Computed band gaps for crystals of two elements

The table covers 10 crystals of two elements. Their band gaps were obtained from calculations with r2SCAN+D3(BJ) in GPAW. The structures used here come from an earlier relaxation with r2SCAN. The mean atomic mass follows directly from the composition and is not a calculated quantity.

| crystal | mean atomic mass (u) | band gap (eV) |
|---|---|---|
| BP (zinc blende) | 21 | 1.41 |
| GaAs (zinc blende) | 72 | 1.01 |
| Rb3Bi (Fm-3m) | 116 | 0.57 |
| GaIn (Aem2) | 92 | 0.00 |
| BiCl3 (P6_3/m) | 79 | 3.43 |
| AlAs (zinc blende) | 51 | 1.81 |
| Ga2Te3 (Imm2) | 104 | 0.52 |
| Li3As (Fm-3m) | 24 | 1.65 |
| BAs (zinc blende) | 43 | 1.38 |
| SiO2 (Fd-3m) | 20 | 6.08 |

Across the table, the mean atomic mass largely falls as the band gap rises. BiCl3 has a larger band gap than BP, 3.43 eV against 1.41 eV, but a higher mean atomic mass, 79 u against 21 u. This runs against the trend. The largest band gap belongs to SiO2 and the smallest band gap to GaIn.